**Elastic constant C44, volume per atom and elastic constant C11 computed for crystals of space group F-43m**

For 12 crystals of space group F-43m I have put together the elastic constant C44, volume per atom and elastic constant C11 below. None of these numbers are measured. They come from PET-OMat-S calculations run in UPET.

```
crystal,C44 (GPa),volume per atom (Å³),C11 (GPa)
Ti2CoSi,52.01,13.6,204
K2InTl,2.66,34.9,19
AlCoNiCu,124.61,11.6,157
CsRbSnBr6,4.60,38.6,11
LuZrPt4,75.65,18.0,261
MnAgPtGe,44.14,16.1,104
LiInAuSn,3.82,21.1,46
AlCu2Ag,70.87,14.0,120
LiInCuAu,52.94,15.9,86
AlCoAgPt,49.77,14.5,153
Mn2FeCo,123.47,11.3,199
Mg2CdSn,13.25,23.8,35
```

The elastic constant C11 and the elastic constant C44 mostly move together in this table, with a higher elastic constant C11 usually meaning a higher elastic constant C44. Compare Ti2CoSi with AlCoNiCu: the elastic constant C11 is 204 GPa for Ti2CoSi and 157 GPa for AlCoNiCu, so Ti2CoSi has the higher elastic constant C11. Even so, its elastic constant C44 of 52.01 GPa is lower than the 124.61 GPa of AlCoNiCu.